Minimum direct gaps of crystals that contain mercury

The table below lists the minimum direct gaps of 8 crystals that contain mercury, which I calculated with HSEsol in the unnamed plane-wave code. I did not relax the structures in this step. They had been relaxed with PBEsol beforehand. The mean atomic mass in the table is not a calculated result. It follows directly from the chemical formula.

| crystal | structure | mean atomic mass (u) | minimum direct gap (eV) |
|---|---|---|---|
| HgS | P6_3/mmc | 116 | 0.325 |
| Cd3HgTeS3 | Cm | 95 | 0.864 |
| AlGaHgSe4 | I-4 | 88 | 2.185 |
| Zn3HgTeS3 | Cm | 78 | 0.847 |
| Zn3Hg2S5 | R3m | 76 | 1.254 |
| Cu6Hg3As4S12 | R3 | 67 | 1.280 |
| Mg3HgTeS3 | Cm | 62 | 1.772 |
| HgSO4 | Pmn2_1 | 49 | 3.671 |

No crystal in the table exceeds HgSO4 in minimum direct gap (3.671 eV), and none falls below HgS (0.325 eV). Minimum direct gap and mean atomic mass broadly move in opposite directions. Most crystals with a larger minimum direct gap have a lower mean atomic mass. An example against the trend: AlGaHgSe4 has a larger minimum direct gap than Zn3Hg2S5, 2.185 eV compared with 1.254 eV, and still a higher mean atomic mass, 88 u compared with 76 u.